# Density and volume per atom of crystals that contain tellurium: calculated values

This exercise uses calculated data for 9 crystals that contain tellurium. The table gives density and volume per atom, obtained with r2SCAN+SOC in the unnamed plane-wave code.

| crystal | density (g/cm³) | volume per atom (Å³) |
|---|---|---|
| ZnTe (NiAs type) | 6.7 | 23.8 |
| ZrTe (WC type) | 7.5 | 24.3 |
| MgCdTe2 (P-3m1) | 5.9 | 27.4 |
| Ba2CaTeO6 (Fm-3m) | 6.0 | 14.9 |
| ThTe2 (Pnma) | 8.4 | 32.0 |
| MgTe (NiAs type) | 4.8 | 26.3 |
| Ca2ZnTe3 (P6_322) | 4.9 | 30.0 |
| ThPTe (P4/nmm) | 8.1 | 26.6 |
| Zn6Te3SeS2 (P31m) | 5.2 | 24.5 |

Does the density follow the volume per atom? For these crystals, no clear pattern emerges. To find the density, divide the mean atomic mass by the volume per atom. Take the mass in u and the volume in Å³. Then multiply by 1.6605 to obtain g/cm³. For ThTe2 the volume per atom is 32.0 Å³, the largest value in the table. For Ba2CaTeO6 it is 14.9 Å³, the smallest value.